### Volume per atom and density of crystals that contain arsenic

The table below lists volume per atom and density for 6 crystals that contain arsenic, calculated with WC in SIESTA.

```
crystal    structure  volume per atom (Å³)  density (g/cm³)
In2SbAs         P3m1                31.897             5.55
MgIn2As           Cm                24.438             5.59
Al4SbAs2P      P-42m                24.104             3.54
NaCuAs      P6_3/mmc                20.112             4.44
Ga3As2N         Imm2                18.660             5.53
FeAs2           Pnnm                15.041             7.57
```

The largest volume per atom in the table is that of In2SbAs, at 31.897 Å³, and the smallest is that of FeAs2, at 15.041 Å³. The density does not follow the volume per atom in any evident way here. Dividing the mean atomic mass (in u) by the volume per atom (in Å³) and multiplying by 1.6605 yields the density in g/cm³. MgIn2As and Al4SbAs2P have nearly the same volume per atom (24.438 Å³ and 24.104 Å³) but clearly different values of density (5.59 g/cm³ and 3.54 g/cm³).